Table of minimum direct gap and density for crystals of three elements

Below are the minimum direct gap and density of 18 crystals of three elements. All values were calculated with AM05 in SIESTA 5.4.2.

```
crystal           structure  minimum direct gap (eV)  density (g/cm³)
CdSn3O4                P3m1                      0.8             5.90
Cs2PtF6               Fm-3m                      2.7             5.16
SrGa2Te4               Cccm                      0.5             5.30
LaAlO3     cubic perovskite                      3.6             6.56
Cd2TeSe                 R3m                      0.3             5.65
Rb2TeCl6              Fm-3m                      2.7             2.92
Ca3AsCl3              Pm-3m                      1.8             2.69
LaAlO3                 Imma                      3.7             6.54
Cu2BrCl                Amm2                      1.0             5.76
ZrSi3O8                Fmm2                      5.3             2.02
Mg3ZnO4               Pm-3m                      3.3             4.37
Cs5Sr2Sb3            I4/mmm                      0.5             4.17
ZnCO3                  R-3c                      4.8             4.44
GaCuS2                I-42d                      1.0             4.38
MgCd2S3                Immm                      0.7             4.97
AgInTe2               I-42d                      0.2             5.83
CsPbI3                 Cmcm                      2.4             5.33
TiGeO4                I-4m2                      2.6             4.52
```

No clear relation between minimum direct gap and density showed up in this table.